The values in the table below are the density of states near the Fermi level and work function of 6 films with (100) faces, calculated with r2SCAN using VASP 6.6.1. I should add that the structures used here had already been relaxed with PBEsol.

```
crystal	crystal structure	film	DOS within 0.2 eV of the Fermi level (states/eV per atom)	work function (eV)
NiPdGe(100)	P4/nmm	5.4 Å	0.49	4.6
Al3Sn(100)	I4/mmm	4.3 Å	0.41	4.5
NbCrC(100)	P4/nmm	7.7 Å	0.73	3.9
Nb2SiAsP2(100)	–	8 Å, Si at the surface	0.39	3.9
Ta2NbC3(100)	C2/m	13.3 Å	0.25	3.5
HfH2(100)	I4/mmm	5.2 Å	0.30	2.6
```

The density of states near the Fermi level and the work function broadly go together here, so that a higher density of states near the Fermi level usually comes with a larger work function. Not every pair fits, though. NbCrC(100) has a density of states near the Fermi level of 0.73 states/eV per atom and Al3Sn(100) one of 0.41 states/eV per atom, so NbCrC(100) is the one with the higher density of states near the Fermi level, and still its work function of 3.9 eV is smaller than the 4.5 eV of Al3Sn(100). No crystal in the table has a work function above that of NiPdGe(100), which is 4.6 eV, or below that of HfH2(100), which is 2.6 eV.